## Ionisation energy and band gap in films that contain selenium from calculations

I calculated the ionisation energy and band gap of 7 films that contain selenium with WC. The program used was PySCF 2.15.1. The results are collected in the table. These calculations start from structures that had already been relaxed with PBEsol.

| crystal | crystal structure | film | ionisation energy (eV) | band gap (eV) |
|---|---|---|---|---|
| Pb5TeSe4(100) | C2/m | 12.6 Å | 4.555 | 0.58 |
| CsKSe(110) | half-Heusler | 5.7 Å | 3.028 | 1.75 |
| GeSnTeSe(11-20) | R3m | 8.4 Å | 4.646 | 0.59 |
| BaSe(001) | rock salt | 6.6 Å | 4.231 | 2.09 |
| InAgSe2(100) | P4/nmm | 7.9 Å | 4.619 | 0.15 |
| Ge5Te2Se2S(11-20) | R3m | 6.0 Å | 4.976 | 0.54 |
| Hg3SeS2(110) | – | 12 Å, Se at the surface | 5.263 | 0.35 |

The table spans values of the ionisation energy from 3.028 eV to 5.263 eV. The top value is found for Hg3SeS2(110). The bottom value is found for CsKSe(110). Crystals with a higher ionisation energy tend to have a smaller band gap. This is a general trend and not a strict rule. The trend does not hold for Ge5Te2Se2S(11-20) and InAgSe2(100). Ge5Te2Se2S(11-20) has an ionisation energy of 4.976 eV, while InAgSe2(100) has 4.619 eV. However, Ge5Te2Se2S(11-20) has a band gap of 0.54 eV, which is larger than the 0.15 eV of InAgSe2(100).